VASP calculations with r2SCANh gave the volume per atom and band gap of the 6 crystals that contain chlorine set out in the table.

```
crystal    structure  volume per atom (Å³)  band gap (eV)
SrCl2       fluorite                  28.5           6.62
KCl        rock salt                  31.1           6.53
CsCl       CsCl type                  35.4           6.64
RbCl       rock salt                  36.1           6.25
KCl      zinc blende                  43.1           6.04
NaCl       rock salt                  21.8           6.74
```

- The volume per atom is largest for KCl (zinc blende) (43.1 Å³) and smallest for NaCl (21.8 Å³).
- Taken across the table, the crystals with the larger volume per atom mostly show the smaller band gap.
- CsCl goes against this: its volume per atom is larger than that of SrCl2 (35.4 Å³ against 28.5 Å³), yet its band gap is larger (6.64 eV against 6.62 eV).
- With just one element replaced by the next in its group, the volume per atom goes up step by step: NaCl 21.8 Å³, KCl (rock salt) 31.1 Å³, RbCl 36.1 Å³.